## Table of volume per atom, net spin moment per atom and formation energy for crystals of space group P2/m

Below are 12 crystals of space group P2/m. We calculated their volume per atom, net spin moment per atom and formation energy with PBE, using VASP.

| crystal | volume per atom (Å³) | net moment per atom (μB) | formation energy (eV/atom) |
|---|---|---|---|
| NaLiMn2O4 | 10.52 | 1.000 | -1.77 |
| Co4Ni8PdPt | 11.75 | 0.902 | 0.05 |
| MnCoBi4 | 24.89 | 0.469 | 0.17 |
| Li2VAlO4 | 8.72 | 0.250 | -2.47 |
| Co3CuTe4 | 18.50 | 0.159 | -0.05 |
| V2Fe3RuP12 | 13.82 | 0.101 | -0.45 |
| Hf2TiVO8 | 11.53 | 0.083 | -3.06 |
| V11FeB8 | 9.79 | 0.073 | -0.70 |
| LuMnPb4 | 27.46 | 0.001 | 0.06 |
| In9Ni2Cu9 | 16.99 | 0.000 | -0.04 |
| V11CrB8 | 9.81 | 0.000 | -0.72 |
| La2AlNi7Ge2 | 15.34 | 0.000 | -0.49 |

Plot volume per atom against net spin moment per atom for these crystals. The points show no clear pattern. Group the crystals by whether they contain cobalt. The 3 that do have a mean net spin moment per atom of 0.510 μB. Those that do not have a mean of 0.168 μB.